Calculated change in volume per atom and distance to the site's neighbours of point defects in crystals that contain aluminium

This table lists 10 point defects in crystals that contain aluminium together with their change in volume per atom and distance to the site's neighbours, each computed with PET-OMat-S as implemented in UPET 0.3.1.

```
crystal,crystal structure,defect,change in volume (%),mean distance to neighbours (Å)
Hf3Al2WC2,P3m1,25% Si,4.43,2.648
Ba2TaAlO6,Fm-3m,"Hf-doped, cell of 40 atoms",2.90,2.066
Al2Ga5Sb4As3,R3m,25% Te,2.11,2.826
Zn3Al2S6,R3,16.7% P,1.00,2.363
Cr2AlC,P6_3/mmc,6.25% Ni,-0.08,2.015
TiNbAlC,P-6m2,"Ge-doped, cell of 32 atoms",-0.58,2.974
AlCuTe2,P3m1,"Ni-doped, cell of 36 atoms",-0.58,2.501
AlGaAsN,Pm,25% S,-0.59,2.450
TaAlCo2,P4/mmm,25% V,-2.07,2.666
AlInSbP,R3m,25% Ge,-3.60,2.591
```

Of the crystals considered, Hf3Al2WC2 with 25% Si has the largest change in volume per atom, at 4.43 %, whereas AlInSbP with 25% Ge has the smallest, at −3.60 %. No clear relationship between the change in volume per atom and the distance to the site's neighbours emerges from this table.